## Calculated lattice parameter c and mean nearest-neighbour distance of crystals of space group P4/mmm that contain germanium

For 7 crystals of space group P4/mmm that contain germanium, the table shows lattice parameter c and mean nearest-neighbour distance. These are results of AM05 calculations run in VASP. The mean atomic mass comes from the formula, not from the calculations.

| crystal | c (Å) | mean nearest-neighbour distance (Å) | mean atomic mass (u) |
|---|---|---|---|
| TiGe2SnO6 | 7.833 | 2.09 | 41 |
| Ba2ZrGeO6 | 7.930 | 2.13 | 53 |
| Pd2SiGe | 6.447 | 2.61 | 78 |
| Pt2SiGe | 7.017 | 2.63 | 123 |
| Co2SiGe | 6.025 | 2.40 | 55 |
| Ge2TeSe | 5.758 | 2.88 | 88 |
| GeSnTe2 | 6.120 | 3.06 | 112 |

The mean nearest-neighbour distance ranges from 2.09 Å for TiGe2SnO6 to 3.06 Å for GeSnTe2. The mean nearest-neighbour distance and the mean atomic mass broadly rise together in this table. Ge2TeSe goes against this. Its mean nearest-neighbour distance is larger than that of Pt2SiGe (2.88 Å against 2.63 Å), yet its mean atomic mass is lower (88 u against 123 u). The mean nearest-neighbour distance hardly differs between Pd2SiGe and Pt2SiGe, 2.61 Å and 2.63 Å. Their mean atomic mass does: 78 u and 123 u.